The table below lists the Young's modulus, elastic constant C44 and Poisson's ratio of 6 crystals of space group R-3c. All values were calculated with PET-OMAD-S in UPET.

```
crystal   Young's modulus (GPa)  C44 (GPa)  Poisson's ratio
Ga2Se3                     45.2        8.1           0.3955
Pd2PtBi3                   76.5       36.8           0.3752
Ga2S3                      78.1       18.1           0.3565
GaF3                       94.7       62.5           0.0708
MgCO3                     178.3       57.3           0.2305
Ga2O3                     242.3       78.1           0.3089
```

In most cases, a higher Poisson's ratio goes together with a lower elastic constant C44. The trend does not hold for Pd2PtBi3 and Ga2S3. Although Pd2PtBi3 has the higher Poisson's ratio of the two (0.3752 against 0.3565), its elastic constant C44 is higher than that of Ga2S3 (36.8 GPa against 18.1 GPa).